**Results for crystals that contain gallium: degree of spin polarisation near the Fermi level and net spin moment per atom**

The degree of spin polarisation near the Fermi level and net spin moment per atom of 14 crystals that contain gallium were obtained from PBE calculations performed with SIESTA 5.4.2 and are collected in the table.

| crystal | structure | degree of spin polarisation (%) | net moment per atom (μB) |
|---|---|---|---|
| TiGa2 | P6/mmm | 14.91 | 0.1 |
| TiAlGa2P4 | Pm | 41.99 | 0.1 |
| Mn2GaB2 | Cmmm | 33.06 | 0.2 |
| V3Ga2Fe3C2 | P-4m2 | 33.17 | 0.5 |
| LaGa2FePt | I-4m2 | 23.13 | 0.5 |
| Mn3GaN | Pm-3m | 26.57 | 0.7 |
| Mn6Ga2CN | P4/mmm | 29.49 | 0.8 |
| GaFe3C | Pm-3m | 8.08 | 0.8 |
| GaFe3Mo3Ge | Pm | 5.13 | 0.8 |
| Mn3GaC | Pm-3m | 35.68 | 0.9 |
| Mn6GaInC2 | P4/mmm | 32.19 | 1.0 |
| MnGaNi2 | I4/mmm | 1.08 | 1.0 |
| MnGaNi2 | Heusler | 35.03 | 1.0 |
| MnGa | P4/mmm | 30.30 | 1.3 |

No systematic dependence of the degree of spin polarisation near the Fermi level on the net spin moment per atom can be discerned from these data. The highest degree of spin polarisation near the Fermi level in the table is found for TiAlGa2P4 (41.99 %), and the lowest for MnGaNi2 (I4/mmm) (1.08 %).